**Table of density and lattice parameter a for crystals of space group P-62m that contain germanium**

We calculated the density and lattice parameter a of 10 crystals of space group P-62m that contain germanium with PET-MAD-S 1.6 in UPET. The table collects the results.

\begin{tabular}{lrr}
\hline
crystal & density (g/cm³) & a (Å) \\
\hline
Ni6Ge2P & 8.461 & 6.07 \\
Zr3Cu4Ge2 & 7.874 & 6.39 \\
HfFeGe & 11.375 & 6.46 \\
TiPdGe & 8.085 & 6.54 \\
HfRhGe & 12.052 & 6.58 \\
Pd6SiGe2 & 10.197 & 6.61 \\
Pd2Ge & 10.498 & 6.66 \\
K4GeCS6 & 2.134 & 6.89 \\
Y3GeF5 & 4.545 & 6.93 \\
Ta3V7Ge6 & 9.499 & 7.38 \\
\hline
\end{tabular}

The density and the lattice parameter a show no clear relation in this table. Of all entries, Ta3V7Ge6 has the largest lattice parameter a and Ni6Ge2P the smallest lattice parameter a, with 7.38 Å and 6.07 Å.